Calculated maximum gap near the Fermi level and defect formation energy for point defects in crystals that contain zinc

The table lists 14 point defects in crystals that contain zinc. For each one it gives the maximum gap near the Fermi level and defect formation energy. All values were calculated with PBEsol in VASP 6.6.1.

```
crystal     crystal structure                                                                   defect  max. gap near the Fermi level (eV)  defect formation energy (eV)
Mg4ZnCdO6                P2/m                                O vacancy (site 3 of 4), cell of 23 atoms                                0.87                          6.66
InGaZnO4                  R3m                                         S interstitial, cell of 29 atoms                                0.68                          3.96
MgZn2S3                   R3m                      S vacancy (next to 1 Mg and 3 Zn), cell of 23 atoms                                1.29                          3.91
Zn2CdSeS2               I-4m2                                             Cd vacancy, cell of 29 atoms                                1.42                          3.57
ZnCd5Te6                 P31m                               Te vacancy (site 1 of 3), cell of 35 atoms                                1.08                          2.45
MgZn3O4                  Amm2                                      Zn-on-Mg antisite, cell of 32 atoms                                0.99                          2.44
Zn2GeSnO6                  R3                        Sn-on-Zn antisite (site 2 of 2), cell of 40 atoms                                1.03                          2.23
MgZn2CdO4                P3m1                                         O interstitial, cell of 33 atoms                                0.59                          1.43
ZnO                  P4_2/mnm  O interstitial, +3% biaxial strain in the (001) plane, cell of 33 atoms                                0.79                          1.15
KLaZnH6                  P3m1                                H vacancy (site 2 of 2), cell of 53 atoms                                1.11                          1.08
Mg2Zn2CdO5                R3m                        Cd-on-Zn antisite (site 1 of 2), cell of 30 atoms                                0.57                          1.06
Zn2SeS                    R3m                                       Se-on-S antisite, cell of 28 atoms                                1.45                          0.27
ZnCdSeS                Pmc2_1                                       S-on-Se antisite, cell of 32 atoms                                0.97                         -0.23
Mg3ZnO4                 Pm-3m                                      Mg-on-Zn antisite, cell of 32 atoms                                2.58                         -2.84
```

Of all crystals in the table, the Mg-on-Zn antisite in Mg3ZnO4 has the largest maximum gap near the Fermi level (2.58 eV). The Cd-on-Zn antisite in Mg2Zn2CdO5 has the smallest maximum gap near the Fermi level (0.57 eV). Maximum gap near the Fermi level and defect formation energy seem unrelated in this set of crystals. Neither follows the other in a clear way. Each defect is neutral. Its energy counts atoms that are exchanged with the pure elements.